A look at ionisation energy, electron affinity, minimum direct gap and energy above the bulk in sheets that contain molybdenum

Here are 8 sheets that contain molybdenum, each with its ionisation energy, electron affinity, minimum direct gap and energy above the bulk. The numbers come from calculations with LDA, run in SIESTA.

<table>
<tr><th>crystal</th><th>form</th><th>ionisation energy (eV)</th><th>electron affinity (eV)</th><th>minimum direct gap (eV)</th><th>energy above the bulk (J/m²)</th></tr>
<tr><td>MoTe4Br</td><td>2 layers</td><td>5.06</td><td>4.28</td><td>0.820</td><td>0.259</td></tr>
<tr><td>MoTe2</td><td>single layer</td><td>5.07</td><td>3.90</td><td>1.167</td><td>0.329</td></tr>
<tr><td>Mo2Se3S</td><td>2 layers</td><td>5.08</td><td>4.14</td><td>1.426</td><td>0.331</td></tr>
<tr><td>WMoSe4</td><td>4 layers</td><td>5.31</td><td>4.36</td><td>1.250</td><td>0.297</td></tr>
<tr><td>MoSe2</td><td>5 layers</td><td>5.33</td><td>4.47</td><td>1.518</td><td>0.281</td></tr>
<tr><td>WMoS4</td><td>3 layers</td><td>5.44</td><td>4.51</td><td>1.578</td><td>0.289</td></tr>
<tr><td>WMoSe2S2</td><td>single layer</td><td>5.75</td><td>4.01</td><td>1.739</td><td>0.324</td></tr>
<tr><td>Mo2SeS3</td><td>2 layers</td><td>5.93</td><td>4.68</td><td>1.514</td><td>0.283</td></tr>
</table>

Crystals with a larger minimum direct gap tend to have a higher ionisation energy as well. WMoS4 and Mo2SeS3 break the pattern. The minimum direct gap of WMoS4, 1.578 eV, is larger than the 1.514 eV of Mo2SeS3. Even so, its ionisation energy is lower: 5.44 eV against 5.93 eV. WMoSe2S2 has the largest minimum direct gap in the table. The smallest belongs to MoTe4Br.